The table lists the density of states near the Fermi level and work function of 12 films with (10-10) faces that contain nitrogen. We calculate all values with PBEsol in VASP.

| crystal | crystal structure | film | DOS within 0.2 eV of the Fermi level (states/eV per atom) | work function (eV) |
|---|---|---|---|---|
| Al2PN(10-10) | R-3m | 3.6 Å | 0.3 | 4.546 |
| HfNb3N4(10-10) | – | 10 Å, Hf at the surface | 0.3 | 3.833 |
| ZrN(10-10) | – | 8 Å, Zr at the surface | 0.4 | 3.444 |
| WN(10-10) | NiAs type | 4.9 Å | 0.4 | 4.864 |
| Zr4PN3(10-10) | – | 11 Å, P at the surface | 0.5 | 4.876 |
| Zr3AsN2(10-10) | – | 8 Å, As at the surface | 0.5 | 4.896 |
| Zr2HfN3(10-10) | P-3m1 | 5.6 Å | 0.5 | 3.815 |
| Zr4AsN3(10-10) | – | 11 Å, As at the surface | 0.5 | 4.882 |
| ZrV2N3(10-10) | P-3m1 | 5.2 Å | 0.5 | 4.584 |
| Zr4S3N(10-10) | – | 12 Å, N at the surface | 0.5 | 2.963 |
| Ti2NCl(10-10) | P-3m1 | 10.5 Å | 0.5 | 3.785 |
| Zr2AlN(10-10) | P6_3/mmc | 14.0 Å | 0.6 | 3.831 |

For this set of crystals, knowing the density of states near the Fermi level tells us little about the work function. At 4.896 eV, the work function of Zr3AsN2(10-10) is the largest work function in the table. The smallest work function belongs to Zr4S3N(10-10), with 2.963 eV.